### Comparison of surface energy and mean nearest-neighbour distance across films that contain strontium

Listed below are 18 films that contain strontium with their surface energy and mean nearest-neighbour distance. All values were computed with PET-MAD-S 1.6 using UPET 0.3.1.

```
crystal,crystal structure,film,surface energy (J/m²),mean nearest-neighbour distance (Å)
SrAl4(100),I4/mmm,4.4 Å,0.891,2.78
SrCdSbF(100),P4/nmm,6.6 Å,0.633,2.61
SrLa(11-20),WC type,7.7 Å,0.563,3.64
SrPb(010),Cmcm,6.1 Å,0.343,3.34
SrAlGa(11-20),P-6m2,8.7 Å,1.105,2.80
SrAlGe(11-20),P-6m2,8.7 Å,0.918,2.78
SrCa2F6(10-10),P-3m1,13.6 Å,0.847,2.30
BaSrMg2(010),Cm,4.1 Å,0.489,3.34
Sr2MgSb2(010),Cmc2_1,8.8 Å,0.658,3.01
SrZnNF(100),P4/nmm,3.7 Å,0.756,2.18
SrTe2(001),Pa-3,11.9 Å,0.281,2.94
SrCdSi3(100),I4mm,7.0 Å,0.461,2.66
BaSrBi(010),Imm2,10.6 Å,0.451,3.47
BaSr4(10-11),R-3m,10.9 Å,0.407,4.22
SrCo2Ge2(101),I4/mmm,11.2 Å,1.329,2.42
SrPtSi(001),P2_13,12.9 Å,1.153,2.58
SrSnP(100),P4/nmm,10.8 Å,0.763,2.64
SrMg2(10-10),P6_3/mmc,16.8 Å,0.577,3.34
```

The surface energy and the mean nearest-neighbour distance broadly move in opposite directions across the table. The trend does not hold for SrLa(11-20) against SrTe2(001). Although SrLa(11-20) has a higher surface energy, 0.563 J/m² compared with 0.281 J/m², its mean nearest-neighbour distance of 3.64 Å is larger than the 2.94 Å of SrTe2(001). For the 3 entries that contain aluminium, the mean surface energy comes to 0.971 J/m². For the rest it is 0.647 J/m².